On the mean nearest-neighbour distance, density and formation energy of crystals of two elements

Here we turn to 6 crystals of two elements. Their mean nearest-neighbour distance, density and formation energy, as listed in the table, come from calculations with SevenNet-0 performed in SevenNet. The column for mean atomic mass stands apart from the others, being derived from the formula rather than calculated.

\begin{tabular}{lrrrr}
\hline
crystal & mean nearest-neighbour distance (Å) & density (g/cm³) & formation energy (eV/atom) & mean atomic mass (u) \\
\hline
Ta2O5 (C2/c) & 1.91 & 8.43 & -2.87 & 63 \\
Nb6C5 (C2/m) & 2.16 & 7.52 & -0.57 & 56 \\
Nb7Pt6 (R-3m) & 2.67 & 13.55 & -0.44 & 140 \\
FeGe (P6/mmm) & 2.48 & 7.40 & -0.19 & 64 \\
HgTe (P6\_3/mmc) & 2.89 & 7.79 & -0.12 & 164 \\
MgSc (CsCl type) & 3.12 & 2.46 & -0.06 & 35 \\
\hline
\end{tabular}

Of the crystals listed, MgSc has the largest mean nearest-neighbour distance, at 3.12 Å, and Ta2O5 the smallest, at 1.91 Å. Crystals with a larger mean nearest-neighbour distance tend to have a higher formation energy as well. Counter to this trend, the mean nearest-neighbour distance of Nb7Pt6 (2.67 Å) is larger than that of FeGe (2.48 Å), and yet the formation energy of Nb7Pt6 (−0.44 eV/atom) is lower than that of FeGe (−0.19 eV/atom).